The defect formation energy, outward shift of the neighbours, maximum shift of a host atom and gap between filled and empty levels of point defects in crystals that contain oxygen from calculation

This table covers 10 point defects in crystals that contain oxygen. For each of them it gives the defect formation energy, outward shift of the neighbours, maximum shift of a host atom and gap between filled and empty levels. The values come from LDA calculations run in the unnamed code.

```
crystal	crystal structure	defect	defect formation energy (eV)	mean outward shift of neighbours (Å)	max. shift of a host atom (Å)	gap between filled and empty levels (eV)
Hf2SiSnO8	I-4m2	Hf vacancy (8-fold site), cell of 23 atoms	18.721	0.27	0.40	0.986
Zr2HfTiO8	I-4	Hf vacancy, cell of 47 atoms	17.647	0.13	0.22	0.000
AlGa2InO6	R3	Al vacancy, cell of 39 atoms	12.804	0.20	0.33	0.000
Al3GaO6	R3	O vacancy (site 1 of 2), cell of 39 atoms	6.112	-0.07	0.50	3.862
Na3ClO	Pm-3m	O vacancy, cell of 39 atoms	5.335	0.04	0.04	1.120
Sr2HfSnO6	C2/m	O vacancy (4-fold site), cell of 29 atoms	5.125	-0.13	0.49	2.576
Ba2TiSnO6	Fm-3m	Sn-on-Ti antisite, cell of 40 atoms	4.964	0.06	0.06	2.888
NaInW2O8	P2	O vacancy (site 3 of 4), cell of 23 atoms	4.423	-0.16	0.72	1.543
YBiTeO2	I4mm	Bi vacancy, cell of 24 atoms	3.362	0.21	0.21	0.000
CrAuO2	C2/m	Cr vacancy, cell of 31 atoms	3.136	0.17	0.19	0.000
```

- Split the table into the 3 crystals that contain tin and the others. The mean gap between filled and empty levels is 2.150 eV in the first group. It is 0.932 eV in the second.
- In most pairs of crystals, the one with the larger outward shift of the neighbours has the smaller gap between filled and empty levels.
- Compare the Hf vacancy in Hf2SiSnO8 with the Hf vacancy in Zr2HfTiO8. The Hf vacancy in Hf2SiSnO8 has the larger outward shift of the neighbours of the two, 0.27 Å against 0.13 Å. Its gap between filled and empty levels is still larger, 0.986 eV against 0.000 eV. This pair is an exception.

The defects are neutral. Their energies refer to atoms exchanged with the pure elements.